## A table of lattice parameter a and density for crystals with the wurtzite structure

Using GPAW with rSCAN, we obtained the lattice parameter a and density of 8 crystals with the wurtzite structure, listed below. The mean atomic mass comes from the formula alone and needs no calculation.

\begin{tabular}{lrrr}
\hline
crystal & mean atomic mass (u) & a (Å) & density (g/cm³) \\
\hline
GePb & 140 & 4.464 & 7.3 \\
InAs & 95 & 4.303 & 5.6 \\
GaAs & 72 & 4.004 & 5.2 \\
InN & 64 & 3.538 & 6.9 \\
AlAs & 51 & 4.006 & 3.7 \\
GeC & 42 & 3.222 & 5.9 \\
ZnO & 41 & 3.230 & 5.7 \\
BN & 12 & 2.538 & 3.5 \\
\hline
\end{tabular}

The lattice parameter a ranges from 2.538 Å for BN to 4.464 Å for GePb. As a general tendency, the lattice parameter a is larger in crystals whose mean atomic mass is higher. For GaAs and AlAs the pattern is reversed: GaAs leads in mean atomic mass (72 u against 51 u), yet its lattice parameter a is smaller (4.004 Å against 4.006 Å). The mean lattice parameter a comes to 4.104 Å across the 3 crystals that contain arsenic, and to 3.398 Å across the others.